### Crystals that contain aluminium and their band gaps

This table covers 17 crystals that contain aluminium. It gives their band gaps, calculated with LDA. The program was PySCF. The crystal structures were relaxed beforehand with a different method, r2SCAN. The mean atomic mass is not a calculated result. It follows from the formula.

| crystal | structure | band gap (eV) | mean atomic mass (u) |
|---|---|---|---|
| AlBN2 | Pmc2_1 | 4.13 | 16.5 |
| LaAlO3 | R-3c | 3.68 | 42.8 |
| LaAl2BiO6 | I-42m | 2.27 | 49.8 |
| ZnAlNO | Pmc2_1 | 2.02 | 30.6 |
| AlCuS2 | P6_3/mmc | 1.30 | 38.7 |
| AlGaAg2S4 | I-4 | 1.25 | 55.1 |
| Al2CuAgO4 | P-6m2 | 1.07 | 36.2 |
| Al3InSb4 | I-42m | 0.88 | 85.4 |
| Al2AgAuO4 | P-6m2 | 0.46 | 52.9 |
| InAlSb2 | R3m | 0.25 | 96.3 |
| SrAl2As2 | P6_3/mmc | 0.16 | 58.3 |
| NbAl3Mo4 | P4/mmm | 0.00 | 69.7 |
| SrAl2Bi2 | P6_3/mmc | 0.00 | 111.9 |
| AlIn3As4 | Cc | 0.00 | 83.9 |
| AlWMo2 | Ama2 | 0.00 | 100.7 |
| AlMo4C3 | P6_3/mmc | 0.00 | 55.9 |
| AlInBi2 | R3m | 0.00 | 139.9 |

The band gap and the mean atomic mass tend to move in opposite directions. A larger band gap usually comes with a lower mean atomic mass. An exception: InAlSb2 has a larger band gap than AlMo4C3 (0.25 eV against 0.00 eV). Its mean atomic mass is higher all the same (96.3 u against 55.9 u).